This table lists the mean nearest-neighbour distance and density of 12 crystals that contain tellurium, calculated with PBE+D3(BJ) in CP2K. No calculation is needed for the mean atomic mass, since the formula fixes it.

| crystal | mean atomic mass (u) | mean nearest-neighbour distance (Å) | density (g/cm³) |
|---|---|---|---|
| Bi2Sb2Te3Se3 (Pm) | 128.12 | 2.9641 | 7.1 |
| InSbTe2Se (R3m) | 114.15 | 2.9369 | 6.5 |
| Sb2Te2S (P3m1) | 106.16 | 2.9366 | 6.1 |
| Sr2TeCl2 (Ibam) | 74.75 | 2.9316 | 3.2 |
| Sb2TeSI2 (Pmn2_1) | 109.50 | 2.8398 | 5.6 |
| Bi2Sb2Te3S3 (C2/m) | 114.05 | 2.8383 | 6.5 |
| CdTe (zinc blende) | 120.00 | 2.8374 | 5.7 |
| GeTe2 (P3_221) | 109.28 | 2.6749 | 5.9 |
| Cd2TeS (P3m1) | 96.12 | 2.6148 | 5.4 |
| ZnHgTeSe (R3m) | 118.14 | 2.5582 | 6.8 |
| Zn3CdTe2S2 (Amm2) | 78.48 | 2.4686 | 5.2 |
| Zn2TeS (P3m1) | 72.60 | 2.4135 | 5.1 |

The highest density in the table belongs to Bi2Sb2Te3Se3, at 7.1 g/cm³, and the lowest density belongs to Sr2TeCl2, at 3.2 g/cm³. Crystals with a higher mean atomic mass tend to have a higher density as well. Not every pair fits. The mean atomic mass of CdTe is higher than that of Bi2Sb2Te3S3 (120.00 u against 114.05 u), and still the density of CdTe is lower (5.7 g/cm³ against 6.5 g/cm³). The density of CdTe is lower than that of Bi2Sb2Te3S3, even though its atoms are heavier. The reason is that they take up more room: 35.2 Å³ per atom against 29.0 Å³. Since density is the mean atomic mass divided by the volume per atom, the extra volume more than cancels the extra mass. The 3 crystals that contain selenium have a mean density of 6.8 g/cm³, the others one of 5.4 g/cm³.